### Table of volume per atom and lattice parameter c for crystals of space group P-3m1

The table below lists 6 crystals of space group P-3m1 with their volume per atom and lattice parameter c, all calculated with PBE+U in SIESTA.

```json
[
  {"crystal": "CsVMo2O8", "volume per atom (Å³)": 18.972, "c (Å)": 7.95},
  {"crystal": "Cs2LiFeF6", "volume per atom (Å³)": 18.022, "c (Å)": 5.22},
  {"crystal": "LiTl2FeF6", "volume per atom (Å³)": 16.291, "c (Å)": 5.20},
  {"crystal": "Rb2LiFeF6", "volume per atom (Å³)": 16.271, "c (Å)": 5.16},
  {"crystal": "K2LiFeF6", "volume per atom (Å³)": 14.983, "c (Å)": 5.11},
  {"crystal": "Na2LiFeF6", "volume per atom (Å³)": 13.054, "c (Å)": 5.03}
]
```

For the volume per atom, the range runs from 13.054 Å³ for Na2LiFeF6 up to 18.972 Å³ for CsVMo2O8. The lattice parameter c and the volume per atom put the crystals in exactly the same order. We can follow one group of the periodic table in the series Na2LiFeF6 13.054 Å³, K2LiFeF6 14.983 Å³, Rb2LiFeF6 16.271 Å³, Cs2LiFeF6 18.022 Å³. With each step down, the volume per atom rises.